This section records the electron affinity, minimum direct gap and ionisation energy calculated for 9 films that contain oxygen. All values came from PBE calculations carried out in CP2K 2026.2. Relaxation of the crystal structures had been carried out beforehand with PBEsol.

| crystal | crystal structure | film | electron affinity (eV) | minimum direct gap (eV) | ionisation energy (eV) |
|---|---|---|---|---|---|
| RbTlO(100) | P4/nmm | 10.2 Å | 2.707 | 1.24 | 3.346 |
| YGaO3(001) | C2/m | 18.1 Å | 4.963 | 1.72 | 6.684 |
| GeSnO4(110) | I4_1md | 6.9 Å | 6.333 | 1.72 | 8.057 |
| CdAs2O6(11-20) | P-31m | 4.9 Å | 5.308 | 2.32 | 7.626 |
| SrAs2O6(11-20) | P-31m | 9.8 Å | 4.845 | 2.55 | 7.392 |
| Al2O3(001) | C2/m | 5.5 Å | 3.752 | 3.05 | 6.804 |
| LiYO2(010) | P2_1/c | 12.2 Å | 1.507 | 3.07 | 4.580 |
| ZnWO4(001) | P2/c | 9.8 Å | 4.849 | 3.13 | 7.788 |
| HfTiO4(001) | C2/m | 7.2 Å | 4.066 | 3.42 | 7.128 |

Crystals with a larger electron affinity tended to have a higher ionisation energy as well. One exception was YGaO3(001), whose electron affinity of 4.963 eV was larger than the 4.845 eV of SrAs2O6(11-20), while its ionisation energy, 6.684 eV, was lower than that of SrAs2O6(11-20), 7.392 eV. The largest electron affinity in the table was that of GeSnO4(110) (6.333 eV), and the smallest was that of LiYO2(010) (1.507 eV).